This page gives calculated maximum atomic spin moments for 14 crystals that contain copper. The calculations were done in FLEUR MaX-R8.1 at the PBE level. The mean atomic mass column is taken from the formula rather than from the calculations.

| crystal | mean atomic mass (u) | max. spin moment of an atom (μB) |
|---|---|---|
| Mn3Cu2O5 (R-3m) | 37 | 4.03 |
| VAlCoCu (P4mm) | 50 | 0.43 |
| Ti2Al2Ni2CuRu (P4mm) | 54 | 0.21 |
| Ni3Cu (R-3m) | 60 | 0.68 |
| CoNiCu (P3m1) | 60 | 1.72 |
| Co3Cu2 (Immm) | 61 | 1.69 |
| Co4Ni3Cu5 (Pmm2) | 61 | 1.80 |
| CoCu (P3m1) | 61 | 1.70 |
| Co2Cu3 (R-3m) | 62 | 1.66 |
| Co2CuGe2 (Pmma) | 65 | 0.32 |
| Mn3Cu3Sn2 (P-6m2) | 74 | 2.59 |
| MnCu7Sb4 (Amm2) | 82 | 3.15 |
| CoCuAgSn (F-43m) | 87 | 0.90 |
| FeCu5Sn6 (R-3) | 90 | 1.91 |

The maximum atomic spin moment and the mean atomic mass show no obvious trend against each other in this set. Looking at the 3 crystals that contain manganese, their maximum atomic spin moment averages 3.26 μB. The other crystals average 1.18 μB. Mn3Cu2O5 comes out with the largest maximum atomic spin moment, at 4.03 μB, while Ti2Al2Ni2CuRu has the smallest maximum atomic spin moment, at 0.21 μB.